Point defects in crystals that contain scandium: maximum shift of a host atom and defect formation energy

The table lists 10 point defects in crystals that contain scandium with their maximum shift of a host atom and defect formation energy. All values come from SevenNet-l3i5 calculations run in SevenNet 0.13.0.

| crystal | crystal structure | defect | max. shift of a host atom (Å) | defect formation energy (eV) |
|---|---|---|---|---|
| ScAl2Ga3N6 | P3m1 | Al vacancy (site 2 of 2), cell of 35 atoms | 0.4 | 8.74 |
| Y2ScAlO6 | R3 | O vacancy (next to 1 Al, 1 Sc and 2 Y), cell of 39 atoms | 0.1 | 7.37 |
| LuScSi2O7 | C2 | O vacancy (site 3 of 4), cell of 32 atoms | 0.4 | 5.84 |
| Sc4In3N7 | C2/m | In-on-Sc antisite (site 1 of 2), cell of 28 atoms | 0.1 | 4.50 |
| YScInN3 | P3m1 | In vacancy, cell of 23 atoms | 0.1 | 3.84 |
| Sc3Al2N5 | R-3m | N vacancy (site 3 of 3), cell of 39 atoms | 0.2 | 3.60 |
| ScP | rock salt | P vacancy, cell of 31 atoms | 0.1 | 3.01 |
| ScAu3 | P6_3/mmc | Au interstitial, cell of 25 atoms | 0.6 | 2.89 |
| ScAl2 | cubic Laves | Al-on-Sc antisite, cell of 24 atoms | 0.1 | 2.36 |
| ScAlO3 | R32 | Sc-on-Al antisite, cell of 40 atoms | 0.2 | -1.32 |

The maximum shift of a host atom and the defect formation energy do not track each other here. Knowing one tells you little about the other. In the table, the Al vacancy in ScAl2Ga3N6 has the highest defect formation energy. That value is 8.74 eV. At the other end sits the Sc-on-Al antisite in ScAlO3, with -1.32 eV. The defects here are neutral. Their energies are for atoms exchanged with the pure elements.